## Calculated values of defect formation energy and density of states near the Fermi level across point defects in crystals that contain nitrogen

The table lists the defect formation energy and density of states near the Fermi level of 9 point defects in crystals that contain nitrogen. We calculate all values with PBEsol in SIESTA.

```
crystal  crystal structure                                                    defect  defect formation energy (eV)  DOS within 0.4 eV of the Fermi level (states/eV per atom)
Zr5HfN6               P2/m                 N vacancy (site 4 of 4), cell of 23 atoms                           3.9                                                      0.320
ScN              rock salt                          C interstitial, cell of 33 atoms                           5.5                                                      0.134
NbMo3N4              P-6m2                Mo vacancy (site 2 of 2), cell of 31 atoms                           1.2                                                      0.356
ZrTiN2                R-3m                          B interstitial, cell of 29 atoms                           3.9                                                      0.360
HfTi2N3              P-3m1       N vacancy (next to 3 Hf and 3 Ti), cell of 23 atoms                           3.7                                                      0.396
MoN                WC type                          O interstitial, cell of 37 atoms                           1.6                                                      0.437
TaNbCN                 R3m                       Ta-on-Nb antisite, cell of 28 atoms                           0.0                                                      0.304
In2PN                 P3m1  P-on-In antisite (next to 3 N and 1 P), cell of 36 atoms                           1.2                                                      0.162
ZrN              rock salt                          O interstitial, cell of 33 atoms                          -0.1                                                      0.316
```

With 5.5 eV, the C interstitial in ScN reaches the highest defect formation energy of the set. The O interstitial in ZrN marks the other end with -0.1 eV. The defect formation energy and the density of states near the Fermi level show no clear relation in this table. We treat the defects as neutral and take the pure elements as the source and sink of the exchanged atoms.